Computed change in volume per atom and density of states near the Fermi level of selected point defects in crystals that contain platinum

The table lists the change in volume per atom and density of states near the Fermi level of 14 point defects in crystals that contain platinum, calculated with LDA in GPAW.

| crystal | crystal structure | defect | change in volume (%) | DOS within 0.4 eV of the Fermi level (states/eV per atom) |
|---|---|---|---|---|
| AgPt | R-3m | 25% Li | -2.8 | 0.410 |
| TiPt2Se4S2 | P3m1 | 25% As | -1.6 | 0.434 |
| AgPt3 | Cu3Au type | 16.7% Ga | -0.5 | 0.544 |
| Pt2Bi3 | P6_3/mmc | 16.7% Pb | -0.5 | 0.493 |
| Pt2Rh | CdI2 type | 25% Pd, +1.5% biaxial strain in the (0001) plane | 0.2 | 1.555 |
| VPtSi | half-Heusler | 25% Al | 0.7 | 0.823 |
| MnGaPt | P6_3/mmc | 25% Ti | 1.3 | 0.611 |
| Ti2PtIrSi4 | Pm | 25% Hf, +1.5% biaxial strain in the (100) plane | 1.7 | 0.445 |
| Co2NiPtSi4 | Pm | 25% Al | 1.7 | 0.419 |
| YCu4Pt | F-43m | Ag-doped, cell of 24 atoms | 1.8 | 0.481 |
| PdPtSi2 | Pmc2_1 | 25% As, +2.4% biaxial strain in the (010) plane | 2.0 | 0.315 |
| PtSi | Pnma | 25% Zr | 6.7 | 0.472 |
| V3Pt | Pm-3n | 16.7% Hf | 7.1 | 1.127 |
| PtIrO4 | P-3m1 | 25% Cl, −1.6% biaxial strain in the (0001) plane | 13.0 | 0.806 |

No clear connection between the density of states near the Fermi level and the change in volume per atom can be seen in this table.